## Calculated degree of spin polarisation near the Fermi level, volume per atom, Fermi velocity and maximum atomic spin moment for a set of crystals that contain platinum

We report degree of spin polarisation near the Fermi level, volume per atom, Fermi velocity and maximum atomic spin moment of 8 crystals that contain platinum, all computed with r2SCAN+rVV10 using VASP.

| crystal | structure | degree of spin polarisation (%) | volume per atom (Å³) | mean Fermi velocity (×10⁵ m/s) | max. spin moment of an atom (μB) |
|---|---|---|---|---|---|
| MnFePt2 | I-4m2 | 39.25 | 14.24 | 4.657 | 3.9 |
| CoPt | CsCl type | 77.30 | 13.70 | 4.578 | 2.2 |
| FePd2Pt | Pmmm | 49.16 | 14.39 | 3.883 | 3.4 |
| NbCo2Pt | P4/mmm | 43.06 | 13.20 | 3.663 | 0.8 |
| FeNi2Pt | Pmmm | 58.49 | 12.15 | 3.531 | 3.2 |
| VPt | CsCl type | 47.62 | 15.00 | 3.167 | 2.1 |
| VPt3 | Cu3Au type | 63.97 | 14.74 | 2.934 | 1.7 |
| Ni3Pt | Cu3Au type | 76.43 | 11.80 | 2.504 | 0.8 |

A larger maximum atomic spin moment tends to go with a higher Fermi velocity. Compared with NbCo2Pt, VPt has a larger maximum atomic spin moment, 2.1 μB against 0.8 μB, but a lower Fermi velocity, 3.167 ×10⁵ m/s against 3.663 ×10⁵ m/s. The Fermi velocity is highest for MnFePt2, at 4.657 ×10⁵ m/s, and lowest for Ni3Pt, at 2.504 ×10⁵ m/s.